For 10 crystals of space group P1 I have put together the volume per atom and density below. None of these numbers are measured. They come from PBE calculations run in VASP. The mean atomic mass is not a result of the calculations. It follows directly from the formula. PBE usually gives volumes slightly larger than measured ones, and so densities slightly too low.

| crystal | mean atomic mass (u) | volume per atom (Å³) | density (g/cm³) |
|---|---|---|---|
| BO2 | 14 | 10.7 | 2.21 |
| CuH3 | 17 | 8.3 | 3.31 |
| Li3S2 | 17 | 15.6 | 1.81 |
| LiMgCl2 | 26 | 24.2 | 1.75 |
| Rb3NaO2 | 52 | 29.2 | 2.95 |
| BaZrO3 | 55 | 15.2 | 6.05 |
| BeTe | 68 | 22.7 | 4.99 |
| Al3Ga2Sb5 | 83 | 30.2 | 4.56 |
| Nb2SnSe | 96 | 21.2 | 7.52 |
| BaTe | 132 | 44.5 | 4.94 |

The volume per atom ranges from 8.3 Å³ for CuH3 up to 44.5 Å³ for BaTe. As a rough guide, the crystals whose volume per atom is larger are mostly also the ones whose mean atomic mass is higher. An example that does not fit is Rb3NaO2, whose volume per atom of 29.2 Å³ is larger than the 21.2 Å³ of Nb2SnSe, while its mean atomic mass, at 52 u, is lower than the 96 u of Nb2SnSe.